The table below lists the Fermi velocity and formation energy of 13 crystals of space group R-3m, calculated with LDA in VASP 6.6.1.

| crystal | mean Fermi velocity (×10⁵ m/s) | formation energy (eV/atom) |
|---|---|---|
| CdSiN2 | 2.558 | 0.26 |
| TaVS2 | 3.253 | −0.66 |
| MnNiS2 | 3.710 | −0.38 |
| Mo2BC | 4.212 | −0.09 |
| Zn2SeS | 4.269 | −0.50 |
| FeW3 | 4.330 | 0.15 |
| PtIr | 5.008 | 0.08 |
| Cd2TeSe | 5.185 | −0.34 |
| SrHfP2 | 6.152 | −1.27 |
| IrRu | 7.187 | −0.01 |
| ZnAu3 | 10.355 | −0.09 |
| ZnAu | 10.717 | −0.14 |
| Si2CN | 10.997 | 0.07 |

Within this set, the formation energy shows no evident dependence on the Fermi velocity. A similar Fermi velocity does not imply a similar formation energy: Zn2SeS (4.269 ×10⁵ m/s) and FeW3 (4.330 ×10⁵ m/s) have values of the formation energy of −0.50 eV/atom and 0.15 eV/atom. Of the crystals in the table, 3 contain sulfur. Their mean formation energy is −0.51 eV/atom, while that of the other crystals is −0.14 eV/atom.